For this exercise we take 16 crystals of three elements and tabulate their band gaps, values that were calculated with HSE06@PBE using GPAW 26.7.0. The calculations were done on structures relaxed beforehand with a separate method, PBE+D3(BJ). Only the mean atomic mass does not stem from the calculations, since the formula already determines it.

```
crystal           band gap (eV)  mean atomic mass (u)
Al8Se7S (P3m1)              1.9                  50.0
GeSnS4 (P2/m)               1.6                  53.3
W3Se2S4 (Cm)                1.3                  93.1
Au2BrCl (I4_1md)            2.2                 127.3
In4SeS3 (P3m1)              1.4                  79.3
InBiSe3 (R3m)               0.9                 112.1
Al6PN5 (P-6m2)              2.2                  21.9
Bi4TeSe5 (C2/m)             0.6                 135.8
TeSeO6 (C2)                 3.6                  37.8
Bi2SeO5 (Aem2)              3.9                  72.1
W4TeSe7 (P3m1)              1.1                 118.0
GaIn2Se3 (C2/m)             1.4                  89.4
NbSbCl8 (Cmmm)              1.9                  49.8
HgSnSe2 (Cm)                0.5                 119.3
AuBiCl4 (Cmmm)              1.9                  91.3
BPO4 (I222)                 8.0                  17.6
```

The mean atomic mass and the band gap tend to move in opposite directions: where the mean atomic mass is higher, the band gap is usually smaller. Au2BrCl and In4SeS3 go against this tendency. Au2BrCl has the higher mean atomic mass (127.3 u against 79.3 u), yet its band gap is larger: 2.2 eV against 1.4 eV. The same kind of reversal occurs for Bi2SeO5 relative to NbSbCl8. Here Bi2SeO5 is the crystal with the higher mean atomic mass, 72.1 u as opposed to 49.8 u, while its band gap turns out to be larger than that of NbSbCl8 (3.9 eV against 1.9 eV).